Outward shift of the neighbours and maximum shift of a host atom across point defects in crystals that contain magnesium

Listed here are 7 point defects in crystals that contain magnesium, each with its outward shift of the neighbours and maximum shift of a host atom as calculated in SIESTA 5.4.2 at the WC level.

| crystal | crystal structure | defect | mean outward shift of neighbours (Å) | max. shift of a host atom (Å) |
|---|---|---|---|---|
| MgZn2O3 | C2/m | O vacancy (site 2 of 4), cell of 23 atoms | -0.047 | 0.22 |
| Mg3Zn2CdO6 | P3m1 | Cd-on-Zn antisite (site 1 of 2), cell of 36 atoms | 0.183 | 0.19 |
| LiMg2Pt | R-3m | Mg-on-Pt antisite, +2% biaxial strain in the (111) plane, cell of 32 atoms | 0.155 | 0.16 |
| MgZnO2 | P4/mmm | Mg-on-Zn antisite, −0.75% biaxial strain in the (001) plane, cell of 32 atoms | -0.016 | 0.03 |
| MgCdTe2 | P3m1 | Cd-on-Mg antisite, cell of 36 atoms | 0.017 | 0.03 |
| Mg3Sn | Cu3Au type | Mg-on-Sn antisite, cell of 32 atoms | 0.006 | 0.02 |
| Mg2Ge | antifluorite | Ge-on-Mg antisite, cell of 24 atoms | 0.011 | 0.01 |

The outward shift of the neighbours ranges from -0.047 Å for the O vacancy in MgZn2O3 up to 0.183 Å for the Cd-on-Zn antisite in Mg3Zn2CdO6. The outward shift of the neighbours does not follow the maximum shift of a host atom in any recognisable pattern across this set.